# Films that contain oxygen: band gap, electron affinity and ionisation energy

For 10 films that contain oxygen we now have band gap, electron affinity and ionisation energy, calculated at the PBE+D4 level in VASP 6.6.1. They are all in the table. All geometries had been relaxed with PBE before this step.

| crystal | crystal structure | film | band gap (eV) | electron affinity (eV) | ionisation energy (eV) |
|---|---|---|---|---|---|
| Ga2O3(100) | C2/m | 6.1 Å | 2.032 | 5.019 | 7.05 |
| InHO2(100) | Pmn2_1 | 10.0 Å | 1.511 | 4.967 | 6.48 |
| SiO2(001) | – | 9 Å, O at the surface | 3.522 | 4.619 | 8.14 |
| ZnO(10-10) | wurtzite | 5.7 Å | 1.304 | 4.534 | 5.84 |
| Si5Se2O8(001) | – | 9 Å, Se at the surface | 2.389 | 4.056 | 6.45 |
| MgSiO3(100) | C2/m | 12.6 Å | 4.449 | 3.251 | 7.70 |
| Mg2ZnO3(010) | Immm | 4.3 Å | 2.242 | 2.814 | 5.06 |
| LaBO3(010) | P2_1/m | 7.7 Å | 3.648 | 2.589 | 6.24 |
| La2O3(0001) | P-3m1 | 6.2 Å | 3.842 | 1.777 | 5.62 |
| BaSrO2(110) | P4/mmm | 5.4 Å | 1.619 | 1.224 | 2.84 |

The ionisation energy of SiO2(001) is highest in the table at 8.14 eV, while that of BaSrO2(110) is lowest at 2.84 eV. Ionisation energy and electron affinity tend to go up together here: where the ionisation energy is higher, the electron affinity is mostly larger as well. Not every pair follows it. For SiO2(001) the ionisation energy is 8.14 eV and for Ga2O3(100) it is 7.05 eV, but the electron affinity of SiO2(001) (4.619 eV) is smaller than that of Ga2O3(100) (5.019 eV).